### Minimum direct gaps for a set of crystals of three elements

The minimum direct gaps shown below were computed for 13 crystals of three elements using HSE06 in VASP 6.6.1. Structural relaxation had been carried out beforehand with PBEsol, and these structures were used without change. The mean atomic mass simply reflects the formula of each crystal and is not a calculated result.

```
crystal          minimum direct gap (eV)  mean atomic mass (u)
AgBiS2 (R-3m)                       2.79                    95
Cs6BrCl5 (Cmmm)                     6.18                    88
NaInSe2 (R-3m)                      2.18                    74
BaPbCl6 (R-3m)                      1.51                    70
BaClF (P4/nmm)                      6.82                    64
BiAsO4 (I4_1/a)                     4.38                    58
CaSc2Ge2 (P4mm)                     1.08                    55
Rb2Ni3S4 (Fmmm)                     2.62                    53
Cs2TiF6 (P-3m1)                     7.18                    48
NbCu3O4 (P-43m)                     2.30                    43
HfTi3O8 (Cmmm)                      3.62                    38
NbAlF8 (Amm2)                       6.36                    27
B3P2N (P3m1)                        2.00                    18
```

Of all entries, Cs2TiF6 shows the largest minimum direct gap and CaSc2Ge2 the smallest. The minimum direct gap does not follow the mean atomic mass in any recognizable way across these crystals.